## Results of a calculation of formation energy and mean nearest-neighbour distance for crystals of two elements

For this numerical experiment the formation energy and mean nearest-neighbour distance of 21 crystals of two elements were calculated with SevenNet-l3i5, using SevenNet 0.13.0, and the results are collected in the following table. The mean atomic mass listed for each crystal follows from its formula alone and does not come from the calculations.

<table>
<tr><th>crystal</th><th>structure</th><th>formation energy (eV/atom)</th><th>mean atomic mass (u)</th><th>mean nearest-neighbour distance (Å)</th></tr>
<tr><td>LiNi</td><td>CsCl type</td><td>0.107</td><td>33</td><td>2.4077</td></tr>
<tr><td>Nb3Mo</td><td>Fm-3m</td><td>-0.066</td><td>94</td><td>2.8399</td></tr>
<tr><td>Co2Ru</td><td>CdI2 type</td><td>0.118</td><td>73</td><td>2.5306</td></tr>
<tr><td>YGa6</td><td>Pm-3m</td><td>0.451</td><td>72</td><td>2.6212</td></tr>
<tr><td>Al2O3</td><td>R-3</td><td>-2.953</td><td>20</td><td>1.8650</td></tr>
<tr><td>NbRu</td><td>P4/mmm</td><td>-0.183</td><td>97</td><td>2.7672</td></tr>
<tr><td>ZrO2</td><td>rutile</td><td>-3.292</td><td>41</td><td>2.1309</td></tr>
<tr><td>Cr2C</td><td>P-3m1</td><td>-0.144</td><td>39</td><td>1.9633</td></tr>
<tr><td>Fe2Ni</td><td>Cmcm</td><td>-0.052</td><td>57</td><td>2.4766</td></tr>
<tr><td>MoGe2</td><td>I4/mmm</td><td>-0.170</td><td>80</td><td>2.6932</td></tr>
<tr><td>Bi2O3</td><td>P2_1/c</td><td>-1.217</td><td>93</td><td>2.1914</td></tr>
<tr><td>AlNi3</td><td>Cu3Au type</td><td>-0.455</td><td>51</td><td>2.5151</td></tr>
<tr><td>In3Ni2</td><td>P-3m1</td><td>-0.172</td><td>92</td><td>2.6411</td></tr>
<tr><td>V8N</td><td>P4_2/mnm</td><td>-0.335</td><td>47</td><td>2.2077</td></tr>
<tr><td>Cu2Te</td><td>C2/c</td><td>0.104</td><td>85</td><td>2.5017</td></tr>
<tr><td>Fe3Si</td><td>Fm-3m</td><td>-0.387</td><td>49</td><td>2.4260</td></tr>
<tr><td>Ni3Pd</td><td>Fm-3m</td><td>0.092</td><td>71</td><td>2.4979</td></tr>
<tr><td>VSi2</td><td>I4/mmm</td><td>-0.441</td><td>36</td><td>2.5583</td></tr>
<tr><td>Cu3Au7</td><td>C2</td><td>0.013</td><td>157</td><td>2.7056</td></tr>
<tr><td>PdSe</td><td>NiAs type</td><td>-0.255</td><td>93</td><td>2.6702</td></tr>
<tr><td>YC6</td><td>Pm-3m</td><td>1.549</td><td>23</td><td>1.5594</td></tr>
</table>

On the whole, the mean nearest-neighbour distance is larger where the mean atomic mass is higher, even if not every pair of crystals follows this pattern. An exception to the trend appears when Bi2O3 is compared with VSi2. The mean atomic mass of Bi2O3, 93 u, is higher than that of VSi2, 36 u, and still its mean nearest-neighbour distance is smaller, 2.1914 Å against 2.5583 Å.